Calculated values of band gaps: crystals that contain titanium

This entry collects band gaps for 14 crystals that contain titanium. The values come from r2SCAN+rVV10 calculations carried out in the unnamed plane-wave code. The mean atomic mass is not a calculated result but follows directly from the formula.

```
crystal	structure	mean atomic mass (u)	band gap (eV)
TiO2	Pbca	26.6	2.7
TiO2	P4_2/mnm	26.6	2.2
Ti2O3	P2_1/m	28.7	0.3
TiC	rock salt	29.9	0.0
TiAl3	Pmm2	32.2	0.0
TiS2	CdI2 type	37.3	0.1
TiS2	P-3m1	37.3	0.1
TiAl	CsCl type	37.4	0.0
Ti3Al	Fm-3m	42.6	0.0
LaTiO2N	Imma	46.6	1.3
LaTiO2N	Pmma	46.6	1.1
BaTiO3	cubic perovskite	46.6	2.2
Rb2TiCl6	Fm-3m	47.9	2.4
TiBr3	P-1	71.9	0.5
```

Splitting the table, the 6 crystals that contain oxygen give a mean band gap of 1.6 eV, while the others give 0.4 eV. In this table there is no clear relation between the band gap and the mean atomic mass.